The table below holds the surface energy and mean nearest-neighbour distance of 10 films with (001) faces that contain boron, obtained from PET-OMat-S calculations performed in UPET.

```
crystal,crystal structure,film,surface energy (J/m²),mean nearest-neighbour distance (Å)
In2B(001),Pnnm,9.5 Å,0.6,2.3364
TaB(001),rock salt,18.4 Å,2.1,2.2682
Ta2B(001),Pbcn,8.4 Å,3.0,2.2324
Co3B(001),Pnma,10.9 Å,2.7,1.9961
CrB(001),Cmcm,10.1 Å,3.9,1.9473
Fe2MoB4(001),Immm,18.8 Å,2.4,1.9410
CoNiB2(001),P2_1/m,16.0 Å,2.1,1.9364
V2B3(001),Cmcm,6.0 Å,3.6,1.9193
Mg2MnB6(001),C2/m,12.4 Å,1.8,1.9174
FeB4(001),Pnnm,4.5 Å,2.5,1.7310
```

The surface energy and the mean nearest-neighbour distance show no clear relation in this table. CrB(001) has the highest surface energy in the table at 3.9 J/m², while In2B(001) has the lowest at 0.6 J/m².